## Computed mean nearest-neighbour distance, density and band gap of crystals of space group R-3c

The table holds calculated mean nearest-neighbour distance, density and band gap. It covers 13 crystals of space group R-3c. The method is LDA, and the program is VASP 6.6.1. The mean atomic mass follows directly from the formula of each crystal. Compared with measurement, LDA usually gives slightly smaller volumes. This makes the densities slightly larger.

| crystal | mean atomic mass (u) | mean nearest-neighbour distance (Å) | density (g/cm³) | band gap (eV) |
|---|---|---|---|---|
| TaAgO3 | 67 | 2.05 | 9.588 | 1.6 |
| Ba3NaSbO6 | 59 | 2.22 | 6.135 | 3.1 |
| LaYO3 | 55 | 2.23 | 6.218 | 4.3 |
| LaCoO3 | 49 | 1.99 | 7.767 | 0.0 |
| Sr3Te2O9 | 47 | 2.07 | 6.070 | 2.3 |
| LiTaO3 | 47 | 1.94 | 7.559 | 3.2 |
| YCrO3 | 38 | 1.99 | 6.028 | 0.2 |
| SeO3 | 32 | 1.81 | 5.596 | 0.8 |
| Na2Cl3 | 30 | 2.69 | 2.334 | 0.0 |
| V2O3 | 30 | 1.93 | 5.477 | 0.0 |
| ScF3 | 25 | 1.99 | 2.691 | 6.3 |
| ScAlO3 | 24 | 1.90 | 4.345 | 4.0 |
| ScBO3 | 21 | 1.52 | 3.555 | 4.2 |

- The mean atomic masses mostly follow the densities. A crystal with a higher density usually has a higher mean atomic mass.
- ScAlO3 and Na2Cl3 are one exception to this. The density of ScAlO3 is higher (4.345 g/cm³ against 2.334 g/cm³). Its mean atomic mass is lower (24 u against 30 u).
- Compared with ScAlO3, the crystal Na2Cl3 has heavier atoms and a lower density. More room per atom explains this. The volumes per atom are 21.672 Å³ for Na2Cl3 and 9.166 Å³ for ScAlO3.